Table of maximum atomic spin moment and formation energy for a set of crystals that contain iron

This report covers 14 crystals that contain iron. Their maximum atomic spin moment and formation energy were obtained from PBE+U calculations carried out in VASP 6.6.1 and are given in the following table.

```
crystal       structure  max. spin moment of an atom (μB)  formation energy (eV/atom)
FeAg5F8            R-3m                              4.41                       -1.61
Li5Fe2Ni3O10        P-1                              3.81                       -1.68
MnFeW2O8           C2/m                              4.62                       -2.04
FeCuSiO4           Pnma                              3.74                       -2.05
FeNi2F9           P-3m1                              4.37                       -2.14
CaYFe4O7             C2                              3.94                       -2.21
Mg2Nb2Fe2O9       P-3c1                              3.74                       -2.68
RbFeCoF6           C2/m                              4.42                       -2.69
Cs2RbFe2F7       I4/mmm                              3.77                       -2.82
Mn3FeF8             P-4                              4.70                       -2.83
RbFeF4             Pmmn                              4.40                       -2.85
LiFeF4           P2_1/c                              4.42                       -2.85
Ba2FeB2O6        P2_1/c                              3.74                       -2.87
La2FeO4            Cmce                              3.67                       -3.13
```

The data do not show any evident connection between the maximum atomic spin moment and the formation energy. At the upper end of the range, Mn3FeF8 reaches a maximum atomic spin moment of 4.70 μB. At the lower end stands La2FeO4, with 3.67 μB. Although the maximum atomic spin moment of FeAg5F8 (4.41 μB) is close to that of RbFeCoF6 (4.42 μB), their formation energies differ markedly, at -1.61 eV/atom and -2.69 eV/atom.